For 9 crystals of three elements, density of states near the Fermi level, volume per atom, formation energy and density were calculated with MS-PBEl in VASP 6.6.1. The table sums up what came out.

| crystal | DOS within 0.2 eV of the Fermi level (states/eV per atom) | volume per atom (Å³) | formation energy (eV/atom) | density (g/cm³) |
|---|---|---|---|---|
| BaIr2B2 (I4/mmm) | 0.25 | 17.67 | -0.44 | 10.211 |
| LaAuO3 (cubic perovskite) | 0.15 | 14.25 | -1.34 | 8.948 |
| Ni6Cu2C (Fm-3m) | 0.99 | 10.28 | 0.09 | 8.820 |
| FeNiSb (P-62m) | 0.62 | 15.05 | 0.06 | 8.690 |
| BaRh2B2 (I4/mmm) | 0.24 | 17.54 | -0.47 | 6.908 |
| CoNiO2 (R-3m) | 0.21 | 9.62 | -0.95 | 6.455 |
| CoNiSe2 (R-3m) | 0.63 | 18.21 | -0.02 | 6.282 |
| TiTaAl4 (Amm2) | 0.41 | 15.95 | -0.33 | 5.842 |
| TiNbAl4 (Amm2) | 0.41 | 16.03 | -0.40 | 4.293 |

The density of states near the Fermi level is highest for Ni6Cu2C, at 0.99 states/eV per atom, and lowest for LaAuO3, at 0.15 states/eV per atom. In most cases a higher formation energy goes along with a higher density of states near the Fermi level. The trend breaks for FeNiSb and CoNiSe2. With 0.06 eV/atom against -0.02 eV/atom, the formation energy of FeNiSb is higher, while its density of states near the Fermi level of 0.62 states/eV per atom is lower than the 0.63 states/eV per atom of CoNiSe2. For density of states near the Fermi level, the mean is 0.61 states/eV per atom across the 4 crystals that contain nickel and 0.29 states/eV per atom across the others.